The table below lists the maximum shift of a host atom, outward shift of the neighbours and defect formation energy of 10 point defects in crystals that contain arsenic, which I calculated with PET-OMat-S+D3(BJ) in UPET.

```
crystal     crystal structure                                                                      defect  max. shift of a host atom (Å)  mean outward shift of neighbours (Å)  defect formation energy (eV)
GaIn4As3P2                R3m                                  As vacancy (site 2 of 3), cell of 29 atoms                          0.945                                -0.185                          2.68
Mg2ZnAsP                 P3m1                                          Zn-on-P antisite, cell of 30 atoms                          0.391                                -0.006                          2.86
ZnSiAs2                 I-42d  Zn-on-Si antisite, −1% biaxial strain in the (001) plane, cell of 32 atoms                          0.118                                 0.050                          0.89
Al4GaAs5                 Imm2                                 As vacancy (next to 4 Al), cell of 29 atoms                          0.327                                -0.259                          3.73
GaAlAs2                  P3m1                                  Ga vacancy (site 1 of 3), cell of 35 atoms                          0.328                                -0.246                          3.23
Al3As2P                  P3m1                                          As-on-P antisite, cell of 24 atoms                          0.075                                 0.059                          0.30
LiMgAs           half-Heusler                                         Mg-on-Li antisite, cell of 48 atoms                          0.069                                -0.010                          0.55
AlGa2AsP2                P3m1                  As-on-Ga antisite (next to 3 As and 1 P), cell of 24 atoms                          0.120                                 0.113                          2.08
Ga2AsP                    R3m                  As-on-Ga antisite (next to 3 As and 1 P), cell of 28 atoms                          0.146                                 0.115                          2.22
Li4Zn4As3P              P-43m                                         Li-on-Zn antisite, cell of 24 atoms                          0.052                                -0.006                         -0.27
```

Of all entries, the As vacancy in GaIn4As3P2 shows the largest maximum shift of a host atom (0.945 Å), while the Li-on-Zn antisite in Li4Zn4As3P shows the smallest maximum shift of a host atom (0.052 Å). The data show a positive link between defect formation energy and maximum shift of a host atom, although some crystals may not follow it. Not every crystal fits. Compared with the As vacancy in GaIn4As3P2, the As vacancy in Al4GaAs5 has a higher defect formation energy (3.73 eV versus 2.68 eV) but a smaller maximum shift of a host atom (0.327 Å versus 0.945 Å). The 5 crystals that contain gallium have a mean maximum shift of a host atom of 0.373 Å. For the others the mean is 0.141 Å. The defect energies apply to neutral defects and to atoms exchanged with the pure elements.